The following table summarises the change in volume per atom and distance to the site's neighbours of 11 point defects in crystals that contain zirconium, each calculated with optB88-vdW as implemented in CP2K.

```
crystal    crystal structure                                            defect  change in volume (%)  mean distance to neighbours (Å)
ZrTiS4                 P-3m1  6.25% As, +1% biaxial strain in the (0001) plane                 -0.73                           2.6004
ZrInFeCo               F-43m                                            25% Ta                 -1.53                           2.6330
Zr3Hf2N5                R-3m                                             20% O                  0.13                           2.3371
Zr2CN                   R-3m                                           14.3% B                  0.83                           2.3490
ZrHf2CN2                I4mm                                            10% Ti                 -0.81                           2.2816
ZrSnSe2S2               P2/m                                           12.5% P                 -0.24                           2.6455
Ba2ZrHfO6             P4/mmm                        Ni-doped, cell of 40 atoms                 -2.71                           1.9992
Zr2Hf3N5                C2/m                                             20% O                  0.22                           2.3369
ZrHf2S6                P-3m1                        Se-doped, cell of 36 atoms                  0.69                           2.6793
Zr5HfN6                P-6m2                                           16.7% B                  3.29                           2.3484
ZrTiSi4                 F222                                           16.7% W                 -0.67                           2.7757
```

Knowing the distance to the site's neighbours of a crystal in this set tells one little about its change in volume per atom. At the two ends of the range in change in volume per atom are Zr5HfN6 with 16.7% B, with 3.29 %, and Ni-doped Ba2ZrHfO6, with -2.71 %.